Point defects in crystals that contain germanium compared by maximum atomic spin moment and maximum gap near the Fermi level

The 17 point defects in crystals that contain germanium in the table below are compared by their maximum atomic spin moment and maximum gap near the Fermi level. Every entry is a calculated value, obtained with r2SCAN as implemented in VASP. Relaxation of the crystal structures preceded these calculations and was carried out with PBE.

```
crystal	crystal structure	defect	max. spin moment of an atom (μB)	max. gap near the Fermi level (eV)
Si3GeO8	P1	Ga-doped, cell of 24 atoms	0.238	5.0
Si2GeO6	C2	12.5% Al	0.192	4.9
SiGeO4	Cc	25% Al	0.192	4.4
Zr3GeO8	I-42m	Ta-doped, cell of 24 atoms	0.630	3.8
Zr2SiGeO8	I-4	Zr vacancy (site 1 of 2), cell of 23 atoms	0.551	3.4
ZrHfGe2O8	I-4	Ge vacancy (site 2 of 2), cell of 23 atoms	0.668	3.1
MgGeO3	R32	Ge vacancy, cell of 39 atoms	0.528	3.0
HfGe2SnO8	I-4	Al-doped, cell of 48 atoms	0.105	2.7
Mg4SiGeO8	P3m1	25% Ag	0.461	2.7
Hf2SiGeO8	I-4	12.5% N	0.579	2.5
HfSiGe2Sn4O16	Fmmm	Sn vacancy (site 1 of 2), cell of 23 atoms	0.422	2.1
Si2GeN4	P2_1/m	12.5% C	0.383	1.8
Li2GeTeO6	R3	Ge vacancy, cell of 39 atoms	0.536	1.7
Ge3N4	P6_3/m	V-doped, cell of 28 atoms	0.957	1.1
Ge2SnN4	Cc	Al-doped, cell of 28 atoms	0.113	1.1
GeSe2	Fdd2	16.7% Sb	0.218	0.8
Be2SiGeAs4	I-4	As vacancy, cell of 31 atoms	0.154	0.3
```

The largest maximum atomic spin moment in the table belongs to V-doped Ge3N4 (0.957 μB), the smallest to Al-doped HfGe2SnO8 (0.105 μB). The maximum gap near the Fermi level does not appear to follow the maximum atomic spin moment in any recognisable way here. A mean maximum atomic spin moment of 0.616 μB is found for the 3 entries that contain zirconium, compared with 0.363 μB for the rest.